The volume per atom and elastic constant C44 of 12 crystals of space group P4/mmm that contain rhodium were calculated with MACE-MPA-0 in MACE and are gathered in the table that follows. The mean atomic mass in the table is not a calculated result but follows directly from the chemical formula.

```
crystal	volume per atom (Å³)	mean atomic mass (u)	C44 (GPa)
Y2ZnRh	21.529	86.53	32.15
Ti4NiRh5	14.591	76.47	50.70
Hf2VRh	17.700	127.71	54.44
Ti2CuRh	14.695	65.55	64.21
NbRh	16.008	97.91	79.45
Al4CoPtRh2	13.336	70.97	96.69
Al2CuRh3	13.388	71.04	117.60
Al2RhIr	13.566	87.27	125.44
Al2RhRu	13.550	64.49	127.71
NbCo2Rh	13.147	78.42	144.25
Co2RhMo	12.703	79.18	165.66
TaCo2Rh	13.135	100.43	165.81
```

The elastic constant C44 ranges from 32.15 GPa for Y2ZnRh to 165.81 GPa for TaCo2Rh. Crystals with a larger volume per atom tend to have a lower elastic constant C44, though the trend is not strict. Among the crystals that break the pattern are NbRh and Ti4NiRh5, where a larger volume per atom for NbRh (16.008 Å³ against 14.591 Å³) goes with a higher elastic constant C44 (79.45 GPa against 50.70 GPa). Another departure from the trend appears with Al2RhIr and Al4CoPtRh2. Although the volume per atom of Al2RhIr is larger (13.566 Å³ compared with 13.336 Å³ for Al4CoPtRh2), its elastic constant C44 (125.44 GPa) is higher than that of Al4CoPtRh2 (96.69 GPa). With a volume per atom of 13.336 Å³ for Al4CoPtRh2 and 13.135 Å³ for TaCo2Rh, the two are close in this respect, whereas the elastic constant C44 is 96.69 GPa for Al4CoPtRh2 and 165.81 GPa for TaCo2Rh.